For 7 crystals that contain antimony, the Poisson's ratio and elastic constant C13 were calculated with SevenNet-l3i5 in SevenNet and are given in the table. No calculation lies behind the mean atomic mass. The formula fixes it.

```
crystal                Poisson's ratio  C13 (GPa)  mean atomic mass (u)
Cs3K2AgSb2 (R-3m)               0.2619       3.53                103.54
AlGa3In2Sb6 (P3m1)              0.2956      19.34                 99.70
GaHgSbS (R3m)                   0.2980      22.37                106.03
TaNb3Zn2Ge4Sb2 (I4mm)           0.3450      91.55                 93.71
AlTlSb2 (P-4m2)                 0.3698      30.25                118.72
TiCuSb (P6_3/mmc)               0.3915      99.84                 77.72
Cu6SnSb (P4/mmm)                0.4225      97.33                 77.72
```

As a rule, a higher Poisson's ratio goes with a higher elastic constant C13, though not in every case. The tendency fails for AlTlSb2 and TaNb3Zn2Ge4Sb2. Although AlTlSb2 has the higher Poisson's ratio (0.3698 against 0.3450), its elastic constant C13 is lower (30.25 GPa against 91.55 GPa).